### The maximum zone-centre phonon frequency without LO shift, longitudinal speed of sound and minimum optical phonon frequency of crystals that contain tantalum

Listed below are the maximum zone-centre phonon frequency without LO shift, longitudinal speed of sound and minimum optical phonon frequency of 8 crystals that contain tantalum, each of them calculated at the PBEsol level with the unnamed plane-wave code.

```
crystal,"max. phonon at Γ, no LO shift (cm⁻¹)",longitudinal speed of sound (km/s),min. optical phonon at Γ (cm⁻¹)
TaNbN2 (Cmc2_1),583.9,7.57,187.06
TiTaCu2 (Pmmm),270.4,4.80,107.68
TaMoC2 (R3m),644.5,5.71,94.57
Ta2Mo3 (I4/mmm),263.6,5.45,92.74
Ta2WMo3 (P4/mmm),254.6,5.39,84.54
Mg2TaPt3 (P4/mmm),311.0,4.35,62.22
Ta2Nb4C3 (P-3m1),647.3,6.07,53.60
ZrTa (Cmmm),124.9,4.03,26.89
```

Of all the crystals listed, TaNbN2 shows the highest longitudinal speed of sound (7.57 km/s), while the lowest longitudinal speed of sound belongs to ZrTa (4.03 km/s). In most cases, a crystal whose maximum zone-centre phonon frequency without LO shift is higher than that of another also has the higher longitudinal speed of sound of the two, though some pairs depart from this pattern. An exception can be seen in Mg2TaPt3 compared with Ta2Mo3, since Mg2TaPt3 has a higher maximum zone-centre phonon frequency without LO shift (311.0 cm⁻¹ as opposed to 263.6 cm⁻¹) but a lower longitudinal speed of sound (4.35 km/s as opposed to 5.45 km/s).